The table lists the change in volume per atom, distance to the site's neighbours and density of states near the Fermi level of 11 point defects in crystals that contain palladium, all calculated with HISS in the unnamed plane-wave code.

| crystal | crystal structure | defect | change in volume (%) | mean distance to neighbours (Å) | DOS within 0.4 eV of the Fermi level (states/eV per atom) |
|---|---|---|---|---|---|
| Au2PdSn3 | R-3c | 16.7% Ga | -2.8 | 2.6888 | 0.281 |
| In7Pd3 | Im-3m | Ni-doped, cell of 40 atoms | -0.9 | 2.7164 | 0.178 |
| PdTe2 | CdI2 type | Ni-doped, cell of 27 atoms | -0.8 | 2.5769 | 0.337 |
| Ti2PdPt9 | P4/mmm | Cu-doped, cell of 24 atoms | -0.7 | 2.7039 | 0.456 |
| PdPt2 | I4/mmm | Ga-doped, cell of 27 atoms | -0.3 | 2.7277 | 0.896 |
| Pd | fcc | Nb-doped, cell of 27 atoms | 0.4 | 2.7187 | 0.948 |
| AgPd2Sn | P4/mmm | Au-doped, cell of 32 atoms | 0.6 | 2.8620 | 0.371 |
| AlPd | P2_13 | Au-doped, cell of 32 atoms | 0.6 | 2.8115 | 0.170 |
| BaZnPdSb2 | P4/nmm | Bi-doped, cell of 30 atoms | 0.7 | 2.8390 | 0.198 |
| Ti3Pd5 | P4/mmm | Hf-doped, cell of 32 atoms | 1.1 | 2.9531 | 0.415 |
| CuPd2Sn | P4/mmm | 25% Pb | 1.4 | 2.8364 | 0.304 |

Crystals with a larger change in volume per atom mostly have a larger distance to the site's neighbours as well. CuPd2Sn with 25% Pb and Au-doped AgPd2Sn go against this tendency. CuPd2Sn with 25% Pb has the larger change in volume per atom (1.4 % against 0.6 %), yet its distance to the site's neighbours, 2.8364 Å, is smaller than that of Au-doped AgPd2Sn, 2.8620 Å. At the top of the change in volume per atom range stands CuPd2Sn with 25% Pb with 1.4 %. At the bottom stands Au2PdSn3 with 16.7% Ga with -2.8 %.